Calculations with PBEsol, performed in GPAW 26.7.0, provide the transverse speed of sound, shear modulus, bulk modulus and band gap of the 14 crystals that contain sulfur gathered in the following table.

| crystal | structure | transverse speed of sound (km/s) | shear modulus (GPa) | bulk modulus (GPa) | band gap (eV) |
|---|---|---|---|---|---|
| CaMgS2 | P4/mmm | 4.2 | 46 | 68 | 2.15 |
| Ge3Se2S | Immm | 3.0 | 51 | 69 | 0.00 |
| Al2GaAg3S6 | P31m | 2.6 | 33 | 86 | 1.30 |
| BaTeS2 | P-42_1m | 2.4 | 31 | 41 | 1.24 |
| CuInS2 | P-4m2 | 2.3 | 26 | 77 | 0.00 |
| Zn4Te2SeS | P-42m | 2.2 | 27 | 58 | 0.91 |
| Zr2CdHgS6 | R32 | 2.2 | 26 | 88 | 0.79 |
| Mg3TeSeS | Imm2 | 2.1 | 14 | 46 | 1.87 |
| LiInSeS | I2_12_12_1 | 1.9 | 15 | 37 | 1.87 |
| TiSnS4 | I-4 | 1.8 | 10 | 16 | 0.89 |
| Zn2HgTe2S | P3m1 | 1.7 | 19 | 51 | 0.00 |
| ZnCd2HgSe3S | Pm | 1.7 | 18 | 56 | 0.23 |
| MgHg2S3 | P3m1 | 1.7 | 16 | 59 | 0.27 |
| Zn2HgTeS2 | P3m1 | 1.6 | 16 | 58 | 0.00 |

Crystals with a higher transverse speed of sound tend to have a higher shear modulus as well. An example of an exception is provided by Mg3TeSeS and Zn2HgTe2S. The transverse speed of sound is higher for Mg3TeSeS (2.1 km/s) than for Zn2HgTe2S (1.7 km/s), but the shear modulus is lower for Mg3TeSeS, at 14 GPa against 19 GPa. The comparison of TiSnS4 with Zn2HgTeS2 gives a further case of this kind. With a transverse speed of sound of 1.8 km/s, TiSnS4 lies above Zn2HgTeS2 at 1.6 km/s, and still its shear modulus (10 GPa) is lower than that of Zn2HgTeS2 (16 GPa). At one end of the range stands CaMgS2, with a transverse speed of sound of 4.2 km/s, and at the other Zn2HgTeS2, with 1.6 km/s. The mean transverse speed of sound is 1.8 km/s among the 5 crystals that contain mercury and 2.5 km/s among the remaining ones. These results do not establish that each crystal can actually be made. Some of the structures considered exist only on paper.